This table summarises the band gap, effective electron mass and density of 10 crystals that contain lithium. The values are not measured but were calculated with r2SCAN in the unnamed plane-wave code. The column of mean atomic mass is obtained from the formula of each crystal rather than from the calculations.

| crystal | structure | band gap (eV) | electron mass (mₑ) | mean atomic mass (u) | density (g/cm³) |
|---|---|---|---|---|---|
| RbLiTa2O6 | R32 | 2.8 | 0.489 | 55 | 7.326 |
| LiGe2BiO6 | P4/mmm | 1.7 | 0.241 | 46 | 7.220 |
| NaLiBi2O6 | R32 | 0.8 | 0.583 | 54 | 7.164 |
| Li2TaVO6 | R-3 | 1.7 | 0.683 | 34 | 5.781 |
| BaLiScTeO6 | F-43m | 1.8 | 1.230 | 41 | 5.691 |
| Li2HgSiSe4 | Ama2 | 1.5 | 0.155 | 70 | 4.742 |
| LiIn2CuS4 | I-4 | 1.1 | 0.194 | 54 | 4.056 |
| Li2Al2TeSe3 | C2 | 3.1 | 0.369 | 54 | 3.616 |
| NaLiO2 | P6_3/mmc | 2.8 | 1.223 | 15 | 2.497 |
| NaLiO2 | P3m1 | 2.6 | 0.773 | 15 | 2.494 |

A higher mean atomic mass is, for the most part, accompanied by a smaller effective electron mass. RbLiTa2O6 departs from this trend. Its mean atomic mass is higher than that of LiGe2BiO6 (55 u against 46 u), yet its effective electron mass is larger (0.489 mₑ against 0.241 mₑ). The mean effective electron mass is 0.746 mₑ among the 7 crystals that contain oxygen and 0.239 mₑ among those that do not. The effective electron mass is largest for BaLiScTeO6, at 1.230 mₑ, and smallest for Li2HgSiSe4, at 0.155 mₑ. Whether all of these crystals can actually be made is not something calculations of this kind reveal, and several exist only on paper.